Volume per atom and effective hole mass of crystals that contain oxygen

Calculations with LDA, run in SIESTA 5.4.2, provide the volume per atom and effective hole mass of the 17 crystals that contain oxygen in the table below. Unlike the other columns, the mean atomic mass comes from the formula alone, not from the calculations.

```
crystal      structure  mean atomic mass (u)  volume per atom (Å³)  hole mass (mₑ)
Al2O3             C2/m                 20.39                   9.1            3.48
AlGa3O6             R3                 33.21                   9.2            1.46
SiGe2SnO8         Cmm2                 35.00                   9.6            1.35
Mg2AlGa3O8        R-3m                 29.48                  10.1            1.42
ScNbSiGeO8       I-4m2                 30.55                  10.6            2.87
Al3InCd2O8        R-3m                 39.18                  11.0            1.73
Na2TaNbO6         P4/m                 41.58                  11.5            1.61
Mg2Zn5CdO8          Cm                 38.49                  11.9            0.78
Mg3CdO4             Cm                 31.17                  12.0            2.24
Ca2ScTaO6        Fm-3m                 40.21                  12.4            1.20
LiAsO2            P3m1                 28.46                  12.7            0.40
Ba3CaZr4O12      P-42m                 50.45                  13.9            4.15
LiSbO2            P3m1                 40.17                  14.2            0.13
LiAu3O2           R-3m                104.97                  15.1            0.23
HfSnO3             R-3                 69.04                  16.0            0.57
SnPbO2          P4/nmm                 89.48                  18.3            2.59
Zr2HfTiO8           Pm                 44.73                  19.4            2.40
```

Crystals with a larger volume per atom mostly have a higher mean atomic mass as well. Compare LiAsO2 with SiGe2SnO8: the volume per atom is 12.7 Å³ for LiAsO2 and 9.6 Å³ for SiGe2SnO8, while the mean atomic mass is 28.46 u and 35.00 u. So the crystal with the larger volume per atom here has the lower mean atomic mass.